Table of minimum optical phonon frequency and elastic constant C44 for crystals of space group Fm-3m

Listed here are 13 crystals of space group Fm-3m together with their minimum optical phonon frequency and elastic constant C44, each obtained from a SevenNet-0 calculation in SevenNet.

| crystal | min. optical phonon at Γ (cm⁻¹) | C44 (GPa) |
|---|---|---|
| ZrTaCl6 | -83.52 | 10.0 |
| LaYTi2Se6 | -107.03 | 10.9 |
| Li3Y | 158.33 | 11.3 |
| In6IrSi2O8 | -25.37 | 20.5 |
| TiRuPb2O6 | -127.21 | 28.3 |
| HfTiPb2O6 | -137.82 | 43.0 |
| BaCaSn2O6 | -185.04 | 76.1 |
| CoPt7 | 42.44 | 76.3 |
| Sr2TiCrO6 | -56.65 | 77.4 |
| MnNi6Pt | 85.14 | 80.3 |
| NaLaTi2O6 | -170.89 | 85.0 |
| SrTi2PbO6 | -154.70 | 92.6 |
| HfVIr6 | 41.19 | 93.1 |

In this table, the minimum optical phonon frequency and the elastic constant C44 show no clear relation to each other. Among the 7 crystals that contain oxygen, the minimum optical phonon frequency averages -122.53 cm⁻¹, while the others average 22.76 cm⁻¹. The minimum optical phonon frequency ranges from -185.04 cm⁻¹ for BaCaSn2O6 to 158.33 cm⁻¹ for Li3Y.

Negative entries in the phonon table are used to denote imaginary frequencies. Where such a frequency appears, the structure is not stable as given.